### Calculated shear modulus, minimum optical phonon frequency and mean nearest-neighbour distance of crystals of space group P-6m2

For 14 crystals of space group P-6m2, the table lists shear modulus, minimum optical phonon frequency and mean nearest-neighbour distance. These are calculated values, obtained with PBE in VASP 6.6.1. I worked out the mean atomic mass from each formula, so it isn't a product of the calculations.

| crystal | shear modulus (GPa) | mean atomic mass (u) | min. optical phonon at Γ (cm⁻¹) | mean nearest-neighbour distance (Å) |
|---|---|---|---|---|
| Ba3Se2S | 19.9 | 100.3 | 29.48 | 3.290 |
| In3BrCl2 | 4.1 | 82.5 | 18.79 | 3.249 |
| In3I2Br | 4.6 | 113.0 | 24.10 | 3.445 |
| MgSc2SiO6 | 47.9 | 23.8 | −36.36 | 1.890 |
| RbPb2PBr2 | 12.7 | 115.1 | 31.34 | 3.190 |
| AlGaIn2O6 | 79.6 | 42.2 | 85.35 | 1.985 |
| ScV2BrN2 | 67.2 | 42.5 | 60.50 | 2.115 |
| Ca3Se2S | 30.1 | 51.7 | 71.10 | 2.942 |
| Ta2AsP | 116.3 | 116.9 | 148.45 | 2.563 |
| NaLiHg | 7.9 | 76.8 | −36.20 | 3.021 |
| Ni2SeS | 12.5 | 57.1 | 90.98 | 2.428 |
| Sc4GaIn | 38.4 | 60.7 | 78.88 | 2.924 |
| RhRu3 | 166.9 | 101.5 | 122.76 | 2.650 |
| Sr3Se2S | 25.7 | 75.5 | 34.62 | 3.100 |

On the whole, crystals with a larger mean nearest-neighbour distance have a lower shear modulus, though not without exceptions. There are exceptions, such as Ca3Se2S compared with Ni2SeS. The mean nearest-neighbour distance is larger for Ca3Se2S, at 2.942 Å rather than 2.428 Å, and yet the shear modulus is higher, at 30.1 GPa rather than 12.5 GPa. The shear modulus decreases consistently along Ca3Se2S 30.1 GPa, Sr3Se2S 25.7 GPa, Ba3Se2S 19.9 GPa, in which one element is exchanged for the one below it in the same group.

Where the table lists a phonon frequency below zero, the mode is in fact imaginary, so the structure would not be stable in this form.